We calculated mean nearest-neighbour distance, shear modulus and elastic constant C11 for 13 crystals of space group P-4m2. The method was MACE-MPA-0, and the program was MACE. The formula of each crystal fixes its mean atomic mass. The calculations play no part in it.

| crystal | mean nearest-neighbour distance (Å) | shear modulus (GPa) | mean atomic mass (u) | C11 (GPa) |
|---|---|---|---|---|
| TiAlN2 | 1.924 | 75.52 | 25.72 | 308.92 |
| Mg2Co3Cu3C2 | 2.065 | 59.85 | 44.01 | 284.00 |
| Cu2SeO | 2.097 | 9.17 | 55.52 | 100.53 |
| Y2AlInN4 | 2.136 | 53.17 | 46.96 | 226.80 |
| ZnBeS2 | 2.194 | 43.78 | 34.63 | 145.84 |
| ZnSiP2 | 2.316 | 39.70 | 38.85 | 138.56 |
| Li2VSe2 | 2.548 | 12.75 | 44.55 | 46.16 |
| Ga2SbAs | 2.559 | 27.45 | 84.03 | 92.54 |
| Fe3Co3PtW | 2.563 | 79.42 | 90.41 | 241.01 |
| Mn2Ni3Cu3 | 2.570 | 71.05 | 59.57 | 204.76 |
| FeNi3Pt4 | 2.611 | 81.63 | 126.53 | 300.74 |
| Mn2Ni3Ag3 | 2.672 | 43.87 | 76.20 | 145.99 |
| Mn2Ni3Au3 | 2.678 | 52.35 | 109.61 | 183.16 |

As a tendency, a higher shear modulus goes with a higher elastic constant C11. Li2VSe2 and Cu2SeO go against the tendency. The shear modulus is higher for Li2VSe2, at 12.75 GPa against 9.17 GPa. Its elastic constant C11 is still lower, at 46.16 GPa against 100.53 GPa. TiAlN2 has the highest elastic constant C11 in the table, at 308.92 GPa. Li2VSe2 has the lowest, at 46.16 GPa. The elastic constant C11 in Mn2Ni3Cu3 204.76 GPa, Mn2Ni3Ag3 145.99 GPa, Mn2Ni3Au3 183.16 GPa is not monotonic. Yet only one element changes, down its group.